For 12 crystals that contain oxygen we computed the density, mean nearest-neighbour distance and minimum direct gap at the r2SCAN+rVV10 level in the unnamed code. The results are given in the following table.

| crystal | density (g/cm³) | mean nearest-neighbour distance (Å) | minimum direct gap (eV) |
|---|---|---|---|
| PH5C4SO4 (P-1) | 1.7 | 1.255 | 3.06 |
| H5C4SNO4 (P-1) | 1.9 | 1.206 | 3.98 |
| AsH5C4SO4 (P-1) | 2.1 | 1.269 | 2.98 |
| Cu2O (Fd-3m) | 3.3 | 1.807 | 1.25 |
| CaZrAl2O6 (R32) | 4.8 | 1.928 | 4.26 |
| La2ScAlO6 (C2/m) | 6.2 | 2.020 | 4.52 |
| ThZrTiO6 (Cm) | 6.3 | 1.995 | 3.81 |
| La2ScInO6 (C2/m) | 6.5 | 2.141 | 4.86 |
| La2ScGaO6 (C2/m) | 6.5 | 2.065 | 4.70 |
| LuPO4 (I4_1/amd) | 6.6 | 1.657 | 6.87 |
| SnO2 (rutile) | 7.0 | 2.052 | 1.82 |
| Ta2O5 (Cmmm) | 7.6 | 1.930 | 3.32 |

Crystals with a larger mean nearest-neighbour distance tend to have a higher density as well, though not in every case. One exception is La2ScAlO6 compared with LuPO4: La2ScAlO6 has the larger mean nearest-neighbour distance of the two (2.020 Å against 1.657 Å), yet its density is lower (6.2 g/cm³ against 6.6 g/cm³).

A good pair to compare is CaZrAl2O6 and Ta2O5. Their mean nearest-neighbour distances are close, at 1.928 Å and 1.930 Å, while their densities are well apart, at 4.8 g/cm³ and 7.6 g/cm³. The largest mean nearest-neighbour distance in the table belongs to La2ScInO6 (2.141 Å), and the smallest to H5C4SNO4 (1.206 Å).